The following table holds the Drude plasma energy, lattice parameter a, maximum zone-centre phonon frequency without LO shift and minimum optical phonon frequency of 8 crystals with the Heusler structure. Each value was obtained from a PBE calculation in GPAW.

| crystal | Drude plasma energy (eV) | a (Å) | max. phonon at Γ, no LO shift (cm⁻¹) | min. optical phonon at Γ (cm⁻¹) |
|---|---|---|---|---|
| CdAg2Ge | 6.41 | 6.7540 | 110 | 69 |
| LuInCu2 | 5.20 | 6.5683 | 153 | 111 |
| TaWMo2 | 7.28 | 6.3951 | 229 | 161 |
| Ru2SiAs | 6.05 | 6.0293 | 258 | 156 |
| Ru2SiGe | 6.02 | 5.9780 | 263 | 176 |
| Li2MgPb | 5.05 | 6.8240 | 307 | 125 |
| LiPd2Sn | 7.23 | 6.3521 | 340 | 111 |
| LiAl2Rh | 7.08 | 6.0500 | 442 | 202 |

Of all crystals in the table, TaWMo2 has the highest Drude plasma energy, at 7.28 eV. The lowest Drude plasma energy belongs to Li2MgPb, at 5.05 eV. Sorting the crystals by lattice parameter a leaves their Drude plasma energies without a recognizable pattern.